# Films that contain oxygen: ionisation energy, electron affinity, minimum direct gap and surface energy

This table contains 6 films that contain oxygen with their ionisation energy, electron affinity, minimum direct gap and surface energy, calculated with optB88-vdW in SIESTA 5.4.2.

| crystal | crystal structure | film | ionisation energy (eV) | electron affinity (eV) | minimum direct gap (eV) | surface energy (J/m²) |
|---|---|---|---|---|---|---|
| ZrO2(001) | I4_1/amd | 10.7 Å | 5.92 | 2.909 | 3.1 | 1.354 |
| SiO2(100) | P4_2/mnm | 8.5 Å | 8.85 | 4.477 | 4.4 | 1.611 |
| Rh2O3(0001) | R-3c | 6.9 Å | 5.11 | 4.792 | 0.4 | 1.625 |
| CuAgO(100) | P4_322 | 4.4 Å | 5.40 | 5.148 | 0.3 | 0.900 |
| Cd2SnO4(010) | Pbam | 15.2 Å | 6.12 | 5.632 | 0.5 | 1.191 |
| CdSnO3(100) | C2/m | 5.8 Å | 7.09 | 6.093 | 1.0 | 0.814 |

Electron affinity: maximum 6.093 eV for CdSnO3(100), minimum 2.909 eV for ZrO2(001). Surface energy and electron affinity tend to move in opposite directions across the table. Rh2O3(0001) and ZrO2(001) do not follow this tendency. The surface energy of Rh2O3(0001) is higher (1.625 J/m² vs. 1.354 J/m²), yet its electron affinity is larger than that of ZrO2(001) (4.792 eV vs. 2.909 eV).